**Mean nearest-neighbour distance and effective hole mass of crystals of space group Pm that contain oxygen**

This table holds mean nearest-neighbour distance and effective hole mass of 9 crystals of space group Pm that contain oxygen. Each value is a PBEsol result from Quantum ESPRESSO 7.5.

```json
[
  {"crystal": "BaPb3S4O12", "mean nearest-neighbour distance (Å)": 1.7451, "hole mass (mₑ)": 5.5},
  {"crystal": "TaNb2VO10", "mean nearest-neighbour distance (Å)": 1.8254, "hole mass (mₑ)": 2.3},
  {"crystal": "NbVO5", "mean nearest-neighbour distance (Å)": 1.8050, "hole mass (mₑ)": 2.0},
  {"crystal": "TiWO5", "mean nearest-neighbour distance (Å)": 1.8571, "hole mass (mₑ)": 1.9},
  {"crystal": "Pb2SeSO6", "mean nearest-neighbour distance (Å)": 1.8114, "hole mass (mₑ)": 1.9},
  {"crystal": "ZrHfSiGeO8", "mean nearest-neighbour distance (Å)": 1.9011, "hole mass (mₑ)": 1.8},
  {"crystal": "Zr2TiPb3O9", "mean nearest-neighbour distance (Å)": 2.0455, "hole mass (mₑ)": 0.6},
  {"crystal": "ZrHfTiPb3O9", "mean nearest-neighbour distance (Å)": 2.0619, "hole mass (mₑ)": 0.5},
  {"crystal": "Mg2Zn3Cd3O8", "mean nearest-neighbour distance (Å)": 2.0079, "hole mass (mₑ)": 0.4}
]
```

Of all entries, ZrHfTiPb3O9 shows the largest mean nearest-neighbour distance (2.0619 Å) and BaPb3S4O12 the smallest (1.7451 Å). Mostly, the mean nearest-neighbour distance is smaller in crystals whose effective hole mass is larger. Against the trend, TaNb2VO10 has a larger effective hole mass than NbVO5, 2.3 mₑ against 2.0 mₑ, and a mean nearest-neighbour distance that is larger, 1.8254 Å against 1.8050 Å.